**Crystals of space group R-3m that contain sulfur and their lattice parameter c, density, volume per atom and minimum direct gap**

The following table gives the lattice parameter c, density, volume per atom and minimum direct gap for 9 crystals of space group R-3m that contain sulfur. Every entry is the result of a PW91 calculation performed with GPAW.

| crystal | c (Å) | density (g/cm³) | volume per atom (Å³) | minimum direct gap (eV) |
|---|---|---|---|---|
| Pb2TeS | 21.7130 | 7.752 | 30.7 | 0.61 |
| KBiS2 | 22.3052 | 4.669 | 27.8 | 1.73 |
| TlBiS2 | 22.2160 | 7.174 | 27.6 | 0.41 |
| BaMgS2 | 20.3032 | 3.762 | 24.9 | 2.58 |
| NaBiS2 | 20.4423 | 5.036 | 24.4 | 1.58 |
| AgBiS2 | 19.0608 | 7.023 | 22.5 | 1.18 |
| SrMgS2 | 19.5535 | 3.248 | 22.5 | 3.04 |
| ZnPbS2 | 19.5511 | 6.554 | 21.3 | 0.88 |
| CaMgS2 | 18.9329 | 2.607 | 20.5 | 3.54 |

No crystal in the table exceeds CaMgS2 in minimum direct gap (3.54 eV), and none falls below TlBiS2 (0.41 eV). There is a tendency, though not a strict one, for the density to decrease as the minimum direct gap increases. Consider Pb2TeS and TlBiS2. The minimum direct gap is 0.61 eV for Pb2TeS and 0.41 eV for TlBiS2, so Pb2TeS has the larger minimum direct gap. Its density, however, is higher: 7.752 g/cm³, as against 7.174 g/cm³.